Maximum atomic spin moments for a set of crystals that contain manganese

For 9 crystals that contain manganese, maximum atomic spin moments were computed at the r2SCAN level using VASP and are summarized in the table. Input structures were relaxed with LDA in a separate step. The mean atomic mass column is obtained from composition alone, not from the calculations.

```
crystal,structure,mean atomic mass (u),max. spin moment of an atom (μB)
Mn2P2O7,C2/m,25.80,4.57
MnHg2Te3,Cm,139.82,4.25
MnFe3Ge8,C222,66.96,1.71
Mn4Hg3Pd,Im-3m,115.99,3.99
VMnO4,Cmcm,28.31,3.45
MnCoAs,P4/nmm,62.93,3.37
MnMoN2,P6_3/mmc,44.73,2.60
TiMnO4,Cmmm,27.80,2.78
SrMnSO2,P4/mmm,41.32,2.75
```

Mn2P2O7 has the largest maximum atomic spin moment in the table (4.57 μB), and MnFe3Ge8 has the smallest maximum atomic spin moment (1.71 μB). The data give no consistent trend linking mean atomic mass to maximum atomic spin moment.